For this report I calculated the density, mean nearest-neighbour distance and density of states near the Fermi level of 16 crystals of three elements with PBE, using VASP, and the results are collected in the table.

| crystal | density (g/cm³) | mean nearest-neighbour distance (Å) | DOS within 0.2 eV of the Fermi level (states/eV per atom) |
|---|---|---|---|
| Li2NCl (P-6m2) | 1.99 | 2.1324 | 0.2 |
| In2CO (P3m1) | 6.26 | 2.2124 | 0.2 |
| NiPdSi (P-62m) | 8.37 | 2.3799 | 0.2 |
| Co2PdSi6 (Immm) | 5.22 | 2.3441 | 0.3 |
| TaNb3Bi4 (Pmm2) | 11.56 | 2.8879 | 0.3 |
| ZrAlCu2 (Heusler) | 6.67 | 2.7073 | 0.3 |
| Ni3Si4Ge (R3) | 5.73 | 2.4184 | 0.4 |
| TiMnCo2 (Heusler) | 7.36 | 2.5282 | 0.5 |
| InMo6As (Pm-3) | 9.93 | 2.5480 | 0.5 |
| Ta2WMo2 (Cm) | 14.64 | 2.7291 | 0.5 |
| SrHfZn2 (P4/mmm) | 7.31 | 2.9839 | 0.6 |
| LaInPb (I4_1md) | 7.83 | 3.0902 | 0.6 |
| ZrCoP (P-62m) | 7.13 | 2.4712 | 0.6 |
| AlMoN2 (P3m1) | 5.53 | 1.9209 | 0.8 |
| LiCoAs (P4/nmm) | 5.45 | 2.4595 | 0.8 |
| Co3Ir2Ru (P3m1) | 14.27 | 2.5352 | 1.1 |

I found the highest density for Ta2WMo2, at 14.64 g/cm³, while the lowest belongs to Li2NCl, at 1.99 g/cm³. There is a rough trend in the table. The crystals with a higher density usually also have a larger mean nearest-neighbour distance. For NiPdSi and ZrAlCu2, the relation is reversed. The density of NiPdSi is higher (8.37 g/cm³ against 6.67 g/cm³), but its mean nearest-neighbour distance is smaller (2.3799 Å against 2.7073 Å). AlMoN2 and LiCoAs have nearly the same density (5.53 g/cm³ and 5.45 g/cm³), but their mean nearest-neighbour distances are clearly different, at 1.9209 Å and 2.4595 Å.